# Point defects in crystals that contain oxygen: maximum atomic spin moment and gap between filled and empty levels

The table lists the maximum atomic spin moment and gap between filled and empty levels of 8 point defects in crystals that contain oxygen, calculated with LDA in GPAW. Before these calculations, the crystal structures had been relaxed with r2SCAN.

```
crystal	crystal structure	defect	max. spin moment of an atom (μB)	gap between filled and empty levels (eV)
Pb2SO5	C2/m	25% In	0.262	0.000
Si2N2O	Cmc2_1	Sb-doped, cell of 30 atoms	0.197	0.286
Si2GeSnO8	Pm	6.25% N	0.291	0.378
In2CdO4	spinel	Cd vacancy, cell of 27 atoms	0.272	0.000
InBO3	R-3c	In vacancy, cell of 39 atoms	0.181	0.000
Cr2CoO4	spinel	Co vacancy, cell of 27 atoms	2.488	0.000
LuScTa2O8	P2	Mo-doped, cell of 24 atoms	0.746	0.186
SiO2	I-42d	Bi-doped, cell of 48 atoms	0.134	0.366
```

Averaged over the 3 crystals that contain silicon, the gap between filled and empty levels is 0.343 eV. For the others it is 0.037 eV. In this table, gap between filled and empty levels and maximum atomic spin moment show no clear relation.